**Results for crystals of two elements: volume per atom and density**

Listed are 8 crystals of two elements with their volume per atom and density, as calculated by PBE in VASP 6.6.1. The column of mean atomic mass is derived from the chemical formula alone.

```
crystal   structure  volume per atom (Å³)  density (g/cm³)  mean atomic mass (u)
Al2C         P6/mmm                  14.8              2.5                 21.99
Al8N7            P1                  11.3              3.1                 20.93
ZrH4          P-6m2                   8.0              3.9                 19.05
Be2Sb        I4/mmm                  16.5              4.7                 46.59
RuAs3      P6_3/mmc                  19.2              7.0                 81.46
OsGe3         Pm-3n                  16.4             10.4                102.03
AlW3     Cu3Au type                  15.8             15.2                144.63
InW3     Cu3Au type                  17.0             16.2                166.58
```

The volume per atom is largest for RuAs3, with 19.2 Å³, and smallest for ZrH4, with 8.0 Å³. Crystals with a larger volume per atom tend to have a higher mean atomic mass as well, though not without exceptions. One departure from this is found for Be2Sb compared with AlW3. The volume per atom is larger for Be2Sb (16.5 Å³ against 15.8 Å³), but the mean atomic mass is lower (46.59 u against 144.63 u).